Here we look at 8 films that contain nitrogen. For each one, the electron affinity, minimum direct gap and ionisation energy were computed with RPBE, using GPAW, and the results are collected in the table. The structures used here were relaxed beforehand with PBEsol, another method.

| crystal | crystal structure | film | electron affinity (eV) | minimum direct gap (eV) | ionisation energy (eV) |
|---|---|---|---|---|---|
| Ca2IN(11-20) | R-3m | 7.5 Å | 1.984 | 1.34 | 3.3 |
| Sc2Al5Ga3N10(11-20) | – | 8 Å, Sc at the surface | 1.936 | 2.32 | 4.2 |
| GaAlN2(11-20) | P3m1 | 6.3 Å | 3.348 | 2.37 | 5.7 |
| AlN(11-20) | P6_3/mmc | 13.2 Å | 2.347 | 2.10 | 4.4 |
| GaInAsN(11-20) | P3m1 | 3.6 Å | 3.585 | 1.44 | 5.0 |
| ScGaIn2N4(11-20) | – | 7 Å, Ga at the surface | 4.100 | 1.46 | 5.6 |
| Al5Ga3B2N10(11-20) | – | 8 Å, B at the surface | 2.892 | 2.27 | 5.2 |
| Sc2GaN3(10-10) | P-3m1 | 10.8 Å | 3.018 | 1.32 | 4.1 |

The largest electron affinity belongs to ScGaIn2N4(11-20) (4.100 eV), the smallest to Sc2Al5Ga3N10(11-20) (1.936 eV). There is a tendency here, though not a strict law. A higher ionisation energy generally goes with a larger electron affinity. AlN(11-20) and Sc2GaN3(10-10) run against this tendency. AlN(11-20) has the higher ionisation energy of the two (4.4 eV and 4.1 eV), while its electron affinity is smaller (2.347 eV and 3.018 eV).